Listed below are 16 crystals that contain zinc together with their effective electron mass, formation energy and minimum direct gap, as calculated in VASP at the r2SCAN+D3(BJ) level.

| crystal | structure | electron mass (mₑ) | formation energy (eV/atom) | minimum direct gap (eV) |
|---|---|---|---|---|
| ZnSnO3 | R3m | 0.14 | −1.6300 | 0.427 |
| ZnSnTeSe | P-6m2 | 0.21 | −0.2299 | 0.728 |
| Zn2SeO | P-4m2 | 0.13 | −1.1211 | 1.039 |
| ZnCdSn2O4 | P4mm | 0.39 | −1.2760 | 1.361 |
| ZnSn2O3 | Cmm2 | 0.49 | −1.3342 | 1.564 |
| ZnSnO2 | P2_1/m | 0.38 | −1.3780 | 1.702 |
| ZnSn3O4 | Pmm2 | 0.47 | −1.3584 | 1.900 |
| ZnSe | zinc blende | 0.13 | −0.8277 | 1.944 |
| ZnCdH4O4 | P2/m | 0.34 | −1.2209 | 2.608 |
| K2ZnSiH8 | P3m1 | 0.88 | −0.0626 | 2.772 |
| MgZnI4 | P2/m | 0.52 | −1.1359 | 2.813 |
| K2ZnH2Br2 | P4/mmm | 0.53 | −0.9322 | 3.263 |
| ZnCdBr2Cl2 | Cm | 0.33 | −1.2663 | 3.977 |
| ZnCd2Cl6 | P-3m1 | 0.38 | −1.3571 | 4.339 |
| MgZnCl4 | P-4m2 | 0.45 | −1.7343 | 4.835 |
| ZnAl2O4 | spinel | 0.37 | −2.9830 | 4.845 |

Sorting the crystals by minimum direct gap does not bring any clear order to the formation energy. Averaged over the 3 crystals that contain selenium, the formation energy is −0.7262 eV/atom. For the remaining crystals it is −1.3591 eV/atom. Although MgZnCl4 and ZnAl2O4 are almost matched in minimum direct gap (4.835 eV versus 4.845 eV), they are well apart in formation energy (−1.7343 eV/atom versus −2.9830 eV/atom). Of the crystals listed, K2ZnSiH8 has the highest formation energy (−0.0626 eV/atom) and ZnAl2O4 the lowest (−2.9830 eV/atom).